A table of maximum atomic spin moment and gap between filled and empty levels for antimony-doped crystals

The table below lists the maximum atomic spin moment and gap between filled and empty levels of 7 antimony-doped crystals. All values were calculated with PBE0 in VASP 6.6.1. The geometry of each crystal was fixed in advance by a relaxation with PBEsol.

```
crystal    crystal structure                      defect  max. spin moment of an atom (μB)  gap between filled and empty levels (eV)
HfTiO4                Pmn2_1  Sb-doped, cell of 24 atoms                              0.26                                      2.37
Mg3Al2O6                 R3m  Sb-doped, cell of 44 atoms                              0.24                                      1.21
CdS                 wurtzite  Sb-doped, cell of 36 atoms                              0.28                                      1.20
ZnHgSeS                 P3m1  Sb-doped, cell of 36 atoms                              0.22                                      1.04
Cd2AsBr                 P3m1  Sb-doped, cell of 36 atoms                              0.62                                      0.77
CsRbSnI6               F-43m  Sb-doped, cell of 36 atoms                              0.04                                      0.68
Mg2ZnCdS4                 Pm  Sb-doped, cell of 32 atoms                              0.33                                      0.00
```

In this table, gap between filled and empty levels and maximum atomic spin moment show no clear relation to each other. The 3 crystals that contain cadmium have a mean maximum atomic spin moment of 0.41 μB, while the others have a mean of 0.19 μB. Of the crystals in the table, Sb-doped Cd2AsBr has the largest maximum atomic spin moment, 0.62 μB, and Sb-doped CsRbSnI6 has the smallest, 0.04 μB.